The table below lists the work function and mean nearest-neighbour distance of 11 films that contain antimony, all calculated with PBEsol in VASP 6.6.1.

| crystal | crystal structure | film | work function (eV) | mean nearest-neighbour distance (Å) |
|---|---|---|---|---|
| CoSbS(100) | Pmn2_1 | 5.4 Å | 4.749 | 2.198 |
| Al3Sb2N(110) | – | 13 Å, N at the surface | 4.733 | 2.332 |
| Fe2Sb3P(010) | – | 13 Å, P at the surface | 4.685 | 2.385 |
| Os3Sb4As2(100) | – | 9 Å, As at the surface | 4.905 | 2.479 |
| Ni3Sb(100) | Pmmn | 4.2 Å | 4.649 | 2.495 |
| InNi2Sb(100) | Pmn2_1 | 5.7 Å | 4.603 | 2.528 |
| Hf3Sb2S3(10-10) | P-62m | 18.8 Å | 4.408 | 2.546 |
| BaRu2SbAs(101) | – | 8 Å, Sb at the surface | 4.419 | 2.610 |
| ScNbGa2Sb2(010) | Amm2 | 5.9 Å | 4.148 | 2.787 |
| Sb2Te3(010) | Immm | 6.2 Å | 4.099 | 2.869 |
| Na6BiSb(11-20) | P-6m2 | 8.0 Å | 3.552 | 3.064 |

In general, a larger mean nearest-neighbour distance goes along with a smaller work function in this set. Os3Sb4As2(100) and Al3Sb2N(110) go against this: Os3Sb4As2(100) has the larger mean nearest-neighbour distance of the two (2.479 Å against 2.332 Å), yet its work function is larger (4.905 eV against 4.733 eV). The mean nearest-neighbour distance is largest for Na6BiSb(11-20), at 3.064 Å, and smallest for CoSbS(100), at 2.198 Å.